Computed band gaps for crystals that contain aluminium

The following table contains calculated values of the band gaps for 9 crystals that contain aluminium. The calculations were performed in SIESTA with WC. The crystal structures used here had previously been relaxed with PBEsol. The mean atomic mass is included for reference. It is determined by the formula, not by the calculations.

```
crystal,band gap (eV),mean atomic mass (u)
AlNi3 (Cu3Au type),0.000,51
AlAuRu3B7 (Pm),0.000,50
La2AlFeO6 (Fm-3m),0.000,46
Al4NiCuW2 (P4/mmm),0.000,75
La2YAlO6 (P4/mmm),1.736,49
MgHfAl2O6 (I-42m),2.966,35
Sc3AlGa4O12 (P1),3.012,32
LaScAl2O6 (P-3m1),3.540,33
CsAlO2 (Fd-3m),4.364,48
```

For the 6 crystals in the table that contain oxygen, the mean band gap amounts to 2.603 eV. The remaining crystals average 0.000 eV. As a rule, though not without exceptions, the crystals with the larger band gap are those with the lower mean atomic mass. The tendency is not followed by La2YAlO6 and La2AlFeO6. Here La2YAlO6 has the larger band gap, 1.736 eV compared with 0.000 eV, while its mean atomic mass of 49 u is higher than the value of 46 u for La2AlFeO6. A further exception concerns CsAlO2 and MgHfAl2O6: CsAlO2 has the larger band gap (4.364 eV against 2.966 eV), yet its mean atomic mass (48 u) is higher than that of MgHfAl2O6 (35 u).